We calculated the surface energy and mean nearest-neighbour distance of 12 films with (100) faces with PET-OMAD-S, using UPET 0.3.1. The results are collected in the table.

<table>
<tr><th>crystal</th><th>crystal structure</th><th>film</th><th>surface energy (J/m²)</th><th>mean nearest-neighbour distance (Å)</th></tr>
<tr><td>LiZr(100)</td><td>P4/nmm</td><td>6.0 Å</td><td>1.2</td><td>2.951</td></tr>
<tr><td>BaMgAgGe2(100)</td><td>I-4m2</td><td>9.0 Å</td><td>0.8</td><td>2.739</td></tr>
<tr><td>TiAl2(100)</td><td>Cmmm</td><td>3.9 Å</td><td>1.9</td><td>2.715</td></tr>
<tr><td>TiZnTe4(100)</td><td>P2/m</td><td>5.9 Å</td><td>0.2</td><td>2.690</td></tr>
<tr><td>In3SbAs2(100)</td><td>Imm2</td><td>6.7 Å</td><td>0.5</td><td>2.663</td></tr>
<tr><td>BaSrSi4(100)</td><td>I-4m2</td><td>9.0 Å</td><td>0.7</td><td>2.614</td></tr>
<tr><td>ZrTiSi2Ge2(100)</td><td>C2</td><td>6.6 Å</td><td>1.7</td><td>2.578</td></tr>
<tr><td>ReMo2(100)</td><td>Fmmm</td><td>4.7 Å</td><td>3.6</td><td>2.562</td></tr>
<tr><td>WSiGe(100)</td><td>Cmmm</td><td>9.3 Å</td><td>1.9</td><td>2.562</td></tr>
<tr><td>ZnCd4Se3S2(100)</td><td>Imm2</td><td>8.3 Å</td><td>0.4</td><td>2.444</td></tr>
<tr><td>PtSi(100)</td><td>Pnma</td><td>16.8 Å</td><td>1.6</td><td>2.398</td></tr>
<tr><td>V2O5(100)</td><td>Pmmn</td><td>3.5 Å</td><td>0.4</td><td>1.669</td></tr>
</table>

The mean nearest-neighbour distance did not follow the surface energy in any clear way here. The surface energy was highest for ReMo2(100) (3.6 J/m²) and lowest for TiZnTe4(100) (0.2 J/m²).